# Minimum direct gaps of crystals of two elements

We calculated the minimum direct gaps of 14 crystals of two elements with HSE06+D3(BJ), using the unnamed plane-wave code, and collected the results in the table below. The geometries used here had been relaxed with PBEsol first. The mean atomic mass is set by the formula alone, not by the calculations.

```
crystal,structure,minimum direct gap (eV),mean atomic mass (u)
Ag2O,Pn-3m,1.202,77
InSe,Pnnm,1.719,97
Cu2O,Pn-3m,2.061,48
InS,Pnnm,2.306,73
TeO3,R-3c,2.798,44
Ga2O3,C2/m,4.139,37
AlN,P6_3/mmc,4.691,20
AlN,zinc blende,5.495,20
AlN,NiAs type,6.583,20
Al2O3,C2/m,6.786,20
AlN,rock salt,7.179,20
Al2O3,R-3,7.786,20
SiO2,P3_121,7.972,20
Al2O3,R-3c,7.987,20
```

By minimum direct gap, Al2O3 (R-3c) comes out on top with 7.987 eV and Ag2O at the bottom with 1.202 eV. On the whole, the mean atomic mass drops as the minimum direct gap rises, though not in every case. InSe and Ag2O go against this. InSe has the larger minimum direct gap (1.719 eV against 1.202 eV), yet its mean atomic mass is higher (97 u against 77 u).